For 11 films that contain thallium, the following table gives the mean nearest-neighbour distance and band gap. These values come from calculations with PBE, carried out in VASP.

\begin{tabular}{lrrrr}
\hline
crystal & crystal structure & film & mean nearest-neighbour distance (Å) & band gap (eV) \\
\hline
TlSe(101) & I4/mcm & 8.1 Å & 2.77 & 1.0 \\
Zr9AlTl2(111) & – & 8 Å, Tl at the surface & 3.01 & 0.0 \\
Tl2CO(11-20) & P3m1 & 5.8 Å & 2.25 & 0.0 \\
TiTl2As2S6(10-10) & P-3 & 11.4 Å & 2.42 & 1.0 \\
NaTl3Cd2(110) & – & 8 Å, Cd at the surface & 3.29 & 0.0 \\
KTl2Bi(110) & Heusler & 11.5 Å & 3.43 & 0.0 \\
NaLa2Tl3(110) & – & 8 Å, La at the surface & 3.33 & 0.0 \\
TlSbTe2(11-20) & R-3m & 6.7 Å & 3.13 & 0.0 \\
KTlI2(110) & P4/mmm & 6.1 Å & 3.50 & 2.8 \\
Na3Y3InTl2Ag3(110) & – & 8 Å, Tl at the surface & 3.11 & 0.0 \\
In2Tl3(0001) & – & 14 Å, In at the surface & 3.43 & 0.0 \\
\hline
\end{tabular}

Knowing the mean nearest-neighbour distance of a crystal in this table tells us little about its band gap, since the two are not related in any evident way.